Here we list 12 point defects in crystals that contain cadmium together with their density of states near the Fermi level, change in volume per atom and distance to the site's neighbours. The values are results of r2SCAN calculations that we run in the unnamed plane-wave code.

| crystal | crystal structure | defect | DOS within 0.4 eV of the Fermi level (states/eV per atom) | change in volume (%) | mean distance to neighbours (Å) |
|---|---|---|---|---|---|
| Cd2SO | Cmmm | Cl-doped, +0.5% biaxial strain in the (110) plane, cell of 32 atoms | 0.053 | 0.77 | 2.6145 |
| AlCd2AgTe4 | Pmm2 | Br-doped, cell of 32 atoms | 0.086 | 1.17 | 3.1336 |
| Cd4TeS3 | R-3m | Al-doped, cell of 32 atoms | 0.095 | -0.33 | 2.5345 |
| CaCdBiF | P4/nmm | Te-doped, cell of 32 atoms | 0.108 | 0.82 | 3.3009 |
| CdO | rock salt | 3.7% As | 0.125 | 2.62 | 2.5610 |
| RbCd4As3 | R-3m | 8.33% C | 0.131 | -2.37 | 2.2440 |
| Cd2SnSe2S | P3m1 | 25% Ga | 0.187 | -1.70 | 2.7942 |
| Zn2CdSb2P4 | P-42m | Cu-doped, cell of 36 atoms | 0.233 | -1.94 | 2.5475 |
| CdSnTe3 | R3m | 14.3% Sb | 0.513 | 0.18 | 3.1113 |
| LaCd2Ru2B | P4/mmm | Ir-doped, cell of 24 atoms | 0.579 | 0.03 | 2.1498 |
| TiCdNi | P-62m | 16.7% Au | 0.871 | 1.44 | 2.8261 |
| Th8Cd3Cu | P422 | Ga-doped, cell of 24 atoms | 1.097 | -0.91 | 2.7754 |

The table places Ga-doped Th8Cd3Cu at one end of the density of states near the Fermi level range, with 1.097 states/eV per atom, and Cl-doped Cd2SO at the other, with 0.053 states/eV per atom. The change in volume per atom does not follow the density of states near the Fermi level in any clear way here. A mean density of states near the Fermi level of 0.112 states/eV per atom holds for the 3 crystals that contain sulfur, against 0.416 states/eV per atom for the remaining ones.